### Table of minimum direct gaps for crystals of space group C222

Values of minimum direct gaps for 7 crystals of space group C222 are given below. They were computed with the unnamed code using HSEsol. All structures had been relaxed beforehand using PBEsol. The mean atomic mass listed for each crystal follows directly from its formula.

\begin{tabular}{lrr}
\hline
crystal & mean atomic mass (u) & minimum direct gap (eV) \\
\hline
ZrHfGe2O8 & 45.25 & 4.714 \\
Si2GeO6 & 24.98 & 6.513 \\
Si2SnO6 & 30.10 & 5.078 \\
ZrSi2O6 & 27.04 & 6.903 \\
TiSi2O6 & 22.23 & 6.102 \\
Si2CO6 & 18.24 & 7.913 \\
ZrHfSi2O8 & 37.82 & 5.240 \\
\hline
\end{tabular}

Minimum direct gap ranges from 4.714 eV for ZrHfGe2O8 to 7.913 eV for Si2CO6. A higher mean atomic mass mostly goes with a smaller minimum direct gap. The tendency does not hold for ZrSi2O6 compared with TiSi2O6. Although ZrSi2O6 has the higher mean atomic mass (27.04 u, against 22.23 u for TiSi2O6), its minimum direct gap of 6.903 eV is larger than the 6.102 eV of TiSi2O6.